### Computed density and shear modulus for crystals that contain tellurium

Below are density and shear modulus of 7 crystals that contain tellurium, calculated with PET-OMat-S using UPET. Only the mean atomic mass is not a calculated value. It follows from the formula.

| crystal | structure | mean atomic mass (u) | density (g/cm³) | shear modulus (GPa) |
|---|---|---|---|---|
| Zr6TeSe5 | P-62m | 89.15 | 7.161 | 74.8 |
| InAuTeSe | R3m | 129.59 | 6.705 | 9.0 |
| Mn3ZnTe4 | P-3m1 | 92.57 | 6.537 | 12.1 |
| Pb6TeSe5 | P-6m2 | 147.14 | 6.420 | 7.0 |
| GeSnTeS | R3m | 87.75 | 5.366 | 17.3 |
| Zn2TeS | P-4m2 | 72.60 | 4.884 | 25.5 |
| Zn5TeS4 | I-4m2 | 58.27 | 4.415 | 29.2 |

The highest shear modulus belongs to Zr6TeSe5 (74.8 GPa) and the lowest to Pb6TeSe5 (7.0 GPa). The mean atomic mass and the shear modulus tend to move in opposite directions: higher mean atomic mass, lower shear modulus. One exception is Zr6TeSe5. Its mean atomic mass is higher than that of Zn2TeS (89.15 u vs 72.60 u), but its shear modulus is higher (74.8 GPa vs 25.5 GPa).